The following table holds calculated values. It gives the mean nearest-neighbour distance and density for 8 crystals that contain tin. The calculations used LDA in CP2K 2026.2. The formula of each crystal gives its mean atomic mass. No calculation is involved in that value.

```
crystal   structure  mean atomic mass (u)  mean nearest-neighbour distance (Å)  density (g/cm³)
SnCO4        P4/nbm                    32                                 1.54             6.48
Si3Sn2C3         Cm                    45                                 1.88             5.06
Si3Sn        P2_1/m                    51                                 2.40             3.78
SnS2         rutile                    61                                 2.49             4.46
Sn2SeS3          Cm                    69                                 2.58             5.11
Sn5Se4S        R-3m                    94                                 2.92             6.23
GaSn11           Cm                   115                                 2.94             7.50
SnPbSe2        Pmm2                   121                                 2.92             7.59
```

- No crystal in the table has a mean nearest-neighbour distance above that of GaSn11, which is 2.94 Å. None has a mean nearest-neighbour distance below that of SnCO4, which is 1.54 Å.
- As a rule, a larger mean nearest-neighbour distance goes with a higher mean atomic mass in this table.
- Compare GaSn11 with SnPbSe2. The mean nearest-neighbour distance is larger for GaSn11 (2.94 Å against 2.92 Å). The mean atomic mass is lower for GaSn11 (115 u against 121 u). This runs against the tendency.